The table lists the density and mean nearest-neighbour distance of 10 crystals that contain aluminium, calculated with PBEsol in VASP. Mean atomic masses are given for reference and follow from the formulae.

| crystal | structure | mean atomic mass (u) | density (g/cm³) | mean nearest-neighbour distance (Å) |
|---|---|---|---|---|
| AlRu2W | Heusler | 103 | 12.259 | 2.629 |
| ZnAl3Pd2Pt2 | Fmm2 | 94 | 11.014 | 2.617 |
| Zr12AlInCo2Sb2 | P-6 | 89 | 7.227 | 2.762 |
| AlAgSe2 | Pmn2_1 | 73 | 5.010 | 2.400 |
| BaLaAl2Si2 | P6mm | 64 | 4.245 | 2.788 |
| AlGa7As6P2 | R3 | 64 | 5.279 | 2.392 |
| AlFe2Mo | Heusler | 59 | 8.064 | 2.503 |
| AlIn2BP4 | Cm | 49 | 4.004 | 2.216 |
| YAlGa2N4 | R-3m | 39 | 6.244 | 2.149 |
| Li9Al4 | P-1 | 13 | 1.334 | 2.683 |

Where the mean atomic mass is higher, the density is mostly higher too. AlAgSe2 and AlFe2Mo run against this: AlAgSe2 has the higher mean atomic mass (73 u against 59 u), yet its density is lower, 5.010 g/cm³ against 8.064 g/cm³. Although the atoms of AlAgSe2 are heavier, each occupies 24.260 Å³, against 12.078 Å³ in AlFe2Mo. Since density is mean atomic mass divided by volume per atom, that makes AlAgSe2 the less dense.